Below are the calculated distance to the site's neighbours, density of states near the Fermi level and change in volume per atom of 11 antimony-doped crystals. All values were obtained with r2SCAN+D3(BJ) in the unnamed plane-wave code.

| crystal | crystal structure | defect | mean distance to neighbours (Å) | DOS within 0.4 eV of the Fermi level (states/eV per atom) | change in volume (%) |
|---|---|---|---|---|---|
| HfTe2 | CdI2 type | Sb-doped, cell of 27 atoms | 2.856 | 0.20 | −1.452 |
| ZrTe2 | CdI2 type | Sb-doped, cell of 27 atoms | 2.886 | 0.25 | −1.200 |
| Hf2TeSe2S | P3m1 | Sb-doped, cell of 24 atoms | 2.928 | 0.17 | −0.652 |
| TiSe2 | CdI2 type | Sb-doped, cell of 27 atoms | 2.801 | 0.32 | −0.368 |
| TaSe2 | R3m | Sb-doped, cell of 24 atoms | 2.795 | 0.54 | 0.619 |
| Hf2TiTaSe8 | C2/m | Sb-doped, cell of 36 atoms | 2.811 | 0.33 | 0.702 |
| Nb2WMoS8 | Pmm2 | Sb-doped, cell of 48 atoms | 2.561 | 0.34 | 1.022 |
| NbS2 | CdI2 type | Sb-doped, cell of 27 atoms | 2.518 | 0.44 | 2.779 |
| NbSe2 | P6_3/mmc | Sb-doped, cell of 24 atoms | 2.755 | 0.58 | 3.117 |
| TiTe2 | CdI2 type | Sb-doped, cell of 27 atoms | 2.930 | 0.42 | 3.268 |
| TaS2 | R-3m | Sb-doped, cell of 24 atoms | 2.567 | 0.41 | 3.869 |

Crystals with a larger change in volume per atom tend to have a higher density of states near the Fermi level. The tendency does not hold for Sb-doped TaS2 and Sb-doped TaSe2. The change in volume per atom of Sb-doped TaS2 is larger, 3.869 % against 0.619 %, but its density of states near the Fermi level, 0.41 states/eV per atom, is lower than that of Sb-doped TaSe2, 0.54 states/eV per atom. The 3 crystals that contain hafnium have a mean density of states near the Fermi level of 0.23 states/eV per atom, the others one of 0.41 states/eV per atom.